Change in volume per atom and distance to the site's neighbours of point defects in crystals that contain silver

Here we give calculated change in volume per atom and distance to the site's neighbours for 15 point defects in crystals that contain silver. All values come from PBEsol runs in Quantum ESPRESSO 7.5.

| crystal | crystal structure | defect | change in volume (%) | mean distance to neighbours (Å) |
|---|---|---|---|---|
| Cu3Ag3Sn2 | Pmm2 | 25% In | −0.64 | 2.86 |
| AgAuF4 | I4/mcm | K-doped, cell of 24 atoms | 3.88 | 2.65 |
| Cs2AgBiCl6 | Fm-3m | Pb-doped, cell of 40 atoms | 4.42 | 2.75 |
| AgHF2 | R-3m | Mn-doped, cell of 32 atoms | −3.25 | 2.11 |
| SrAgAs | P6_3/mmc | 12.5% Cd | 0.78 | 2.64 |
| Al5Ag2 | R-3m | 20% Cd | 4.25 | 2.95 |
| Li2AlAg | F-43m | Zn-doped, cell of 32 atoms | −0.15 | 2.68 |
| Cs2YAgCl6 | Fm-3m | Zn-doped, cell of 40 atoms | 0.13 | 2.68 |
| Cs2InAgF6 | Fm-3m | 8.33% O | −2.67 | 2.06 |
| Ag9Au5 | P3m1 | 20% Hg | 1.72 | 2.97 |
| Ag | P6_3/mmc | Cd-doped, cell of 36 atoms | 0.38 | 2.88 |
| AlAgS2 | I-42d | Cu-doped, cell of 32 atoms | −1.70 | 2.33 |
| CuAg5Sn2 | Pm | 20% Au | 0.44 | 2.92 |
| Ag2O | P4_2/nnm | 12.5% N, −0.8% biaxial strain in the (001) plane | −0.93 | 1.98 |
| Ag2F | CdI2 type | 25% C | −0.04 | 2.26 |

- In this set, the distance to the site's neighbours is largest for Ag9Au5 with 20% Hg (2.97 Å) and smallest for Ag2O with 12.5% N (1.98 Å).
- Broadly, a larger change in volume per atom goes with a larger distance to the site's neighbours in this set.
- Compare SrAgAs with 12.5% Cd and Cu3Ag3Sn2 with 25% In: SrAgAs with 12.5% Cd has the larger change in volume per atom, 0.78 % against −0.64 %, yet its distance to the site's neighbours of 2.64 Å is smaller than the 2.86 Å found for Cu3Ag3Sn2 with 25% In.
- For the 4 crystals that contain fluorine, the mean distance to the site's neighbours is 2.27 Å, compared with 2.69 Å for all other entries.